Sheets that contain platinum: band gap and electron affinity

This table holds calculated band gap and electron affinity for 11 sheets that contain platinum. The method is rev-vdW-DF2, and the program is Quantum ESPRESSO.

```
crystal            form  band gap (eV)  electron affinity (eV)
PtSn2S6        2 layers           1.40                    5.05
PtSe2      single layer           1.28                    4.57
PtSnP2Se6  single layer           0.99                    4.62
PtSnS4         3 layers           0.85                    5.32
ZnPtO2         2 layers           0.73                    5.20
PdPt3S8        2 layers           0.65                    5.47
NiPtO4         2 layers           0.53                    6.98
PtS2           4 layers           0.53                    5.16
Pt3Se4S2       2 layers           0.47                    4.89
PtSnSe4        3 layers           0.40                    5.19
PtSeS          3 layers           0.33                    5.04
```

No clear link between band gap and electron affinity appears here.